# Table of lead-doped crystals that contain antimony with computed distance to the site's neighbours and change in volume per atom

For 10 lead-doped crystals that contain antimony, we calculated distance to the site's neighbours and change in volume per atom with PBE as implemented in the unnamed code, and the results are collected below.

```
crystal        crystal structure                      defect  mean distance to neighbours (Å)  change in volume (%)
Al3In2Sb5                    R3m  Pb-doped, cell of 30 atoms                           2.9998                   2.8
Al2Ga3SbAs4                  R3m  Pb-doped, cell of 30 atoms                           2.7839                   2.8
GaInSbAs                    Pmm2  Pb-doped, cell of 32 atoms                           2.8998                   2.5
AlGaInBSb4                    Cm  Pb-doped, cell of 32 atoms                           2.9477                   2.3
Al4In4Sb3AsP4                R3m  Pb-doped, cell of 32 atoms                           2.7875                   1.5
Ga3In2Sb5                    R3m  Pb-doped, cell of 30 atoms                           2.9505                   1.3
In4Sb3As                   P-43m  Pb-doped, cell of 32 atoms                           2.9486                   1.2
Tl6BiSb5                   P-4m2  Pb-doped, cell of 24 atoms                           3.0001                   1.0
YbBiSb                      Amm2  Pb-doped, cell of 36 atoms                           3.5027                   0.5
NaSb3F10                    P6_3  Pb-doped, cell of 28 atoms                           2.3567                  -0.2
```

Of all entries, Pb-doped YbBiSb has the largest distance to the site's neighbours, at 3.5027 Å, and Pb-doped NaSb3F10 the smallest, at 2.3567 Å. Sorting the table by change in volume per atom does not bring the distance to the site's neighbours into any clear order.